### Calculated density and volume per atom for crystals of three elements

The table holds calculated density and volume per atom. It covers 14 crystals of three elements. The calculations used r2SCAN in GPAW.

```json
[
  {"crystal": "GaAlN2", "structure": "P3m1", "density (g/cm³)": 4.7, "volume per atom (Å³)": 11.086},
  {"crystal": "Ta2Al3C4", "structure": "P6_3/mmc", "density (g/cm³)": 8.1, "volume per atom (Å³)": 11.163},
  {"crystal": "TaNb2C3", "structure": "Cm", "density (g/cm³)": 9.6, "volume per atom (Å³)": 11.555},
  {"crystal": "MgZn3O4", "structure": "I-42m", "density (g/cm³)": 5.0, "volume per atom (Å³)": 11.776},
  {"crystal": "NiPtGe", "structure": "Pmn2_1", "density (g/cm³)": 12.8, "volume per atom (Å³)": 14.134},
  {"crystal": "NiSi3P4", "structure": "I-42m", "density (g/cm³)": 3.2, "volume per atom (Å³)": 17.398},
  {"crystal": "CoAuSn2", "structure": "P-3m1", "density (g/cm³)": 10.6, "volume per atom (Å³)": 19.329},
  {"crystal": "KCu4Se3", "structure": "P4/mmm", "density (g/cm³)": 5.6, "volume per atom (Å³)": 19.506},
  {"crystal": "Na3Ag5Se4", "structure": "P-43m", "density (g/cm³)": 5.6, "volume per atom (Å³)": 22.669},
  {"crystal": "Au2SnBi", "structure": "P-6m2", "density (g/cm³)": 12.2, "volume per atom (Å³)": 24.613},
  {"crystal": "BaCd2P2", "structure": "P-3m1", "density (g/cm³)": 5.5, "volume per atom (Å³)": 25.806},
  {"crystal": "CdHgS2", "structure": "P3m1", "density (g/cm³)": 6.1, "volume per atom (Å³)": 25.824},
  {"crystal": "YGa3Te4", "structure": "I422", "density (g/cm³)": 6.2, "volume per atom (Å³)": 26.851},
  {"crystal": "CsGaCl3", "structure": "cubic perovskite", "density (g/cm³)": 3.8, "volume per atom (Å³)": 27.089}
]
```

Of all entries, NiPtGe has the highest density: 12.8 g/cm³. At the other end is NiSi3P4, with 3.2 g/cm³. There is no clear link between the density and the volume per atom in these data. Density follows from two numbers: the mean atomic mass and the volume per atom. Their ratio, in u per Å³, times 1.6605 gives g/cm³. Crystals that contain gallium: 3 entries, mean density 4.9 g/cm³. All others: mean density 7.7 g/cm³.